Calculations with RPBE in SIESTA provided the maximum gap near the Fermi level and maximum atomic spin moment of the 10 point defects in crystals that contain oxygen in the table. Atomic positions and cell parameters were taken from earlier relaxations with PBEsol.

```
crystal	crystal structure	defect	max. gap near the Fermi level (eV)	max. spin moment of an atom (μB)
MnNiO3	R-3	O vacancy, cell of 39 atoms	0.318	3.3
Na4SnO4	P-1	Sn vacancy, cell of 35 atoms	1.307	1.0
ZrTiO4	P2/c	V-doped, cell of 36 atoms	2.038	0.9
CdHClO	P6_3mc	H vacancy, cell of 31 atoms	2.207	0.9
Lu2NbVO8	I-4	Li interstitial, cell of 25 atoms	2.685	0.5
ZnN2O6	Pa-3	Ga-doped, cell of 36 atoms	3.270	0.1
LaYNb2O8	C2	Li interstitial, cell of 25 atoms	3.277	0.3
YTaO4	P2/c	Y-on-Ta antisite, cell of 24 atoms	3.647	0.5
Li2TaNbO6	R3	Zr-doped, cell of 40 atoms	3.995	0.1
Na2SO4	Cmcm	Na vacancy (4-fold site), cell of 27 atoms	5.601	0.1
```

A larger maximum gap near the Fermi level is mostly accompanied by a smaller maximum atomic spin moment in this table. Compared with Ga-doped ZnN2O6, the Y-on-Ta antisite in YTaO4 has a larger maximum gap near the Fermi level (3.647 eV against 3.270 eV) and nevertheless a larger maximum atomic spin moment (0.5 μB against 0.1 μB). With 5.601 eV, the maximum gap near the Fermi level of the Na vacancy in Na2SO4 is the largest in the set. With 0.318 eV, that of the O vacancy in MnNiO3 is the smallest.